Table of densities for crystals of space group Pmmn

None of the numbers below were measured. The densities of these 9 crystals of space group Pmmn were calculated with LDA in GPAW 26.7.0. The mean atomic mass is simply worked out from the formula, not calculated like the other properties.

| crystal | density (g/cm³) | mean atomic mass (u) |
|---|---|---|
| Cu3Sn | 9.610 | 77.34 |
| Nb2S5 | 3.366 | 49.44 |
| Nb2Se5 | 4.921 | 82.95 |
| Nb2O5 | 4.708 | 37.97 |
| Pb2SeS | 8.366 | 131.36 |
| ZrHfO4 | 8.687 | 55.62 |
| NiSi | 6.510 | 43.39 |
| InAu3 | 16.689 | 176.43 |
| PdSi | 8.155 | 67.25 |

- Here mean atomic mass and density go hand in hand. Where the mean atomic mass is higher, the density is usually higher too.
- Compare Nb2Se5 with ZrHfO4. Nb2Se5 has a higher mean atomic mass, 82.95 u against 55.62 u, and still its density, at 4.921 g/cm³, is lower than that of ZrHfO4, at 8.687 g/cm³.
- The heavier atoms of Nb2Se5 would, on their own, make it denser than ZrHfO4. What turns this around is the volume per atom, 28.0 Å³ for Nb2Se5 and 10.6 Å³ for ZrHfO4. Density is mean atomic mass divided by that volume, so Nb2Se5 ends up the less dense of the two.
- The 3 crystals that contain niobium have a mean density of 4.332 g/cm³, compared with 9.669 g/cm³ for the rest.
- The series Nb2O5 4.708 g/cm³, Nb2S5 3.366 g/cm³, Nb2Se5 4.921 g/cm³ shows no steady trend in density down the group.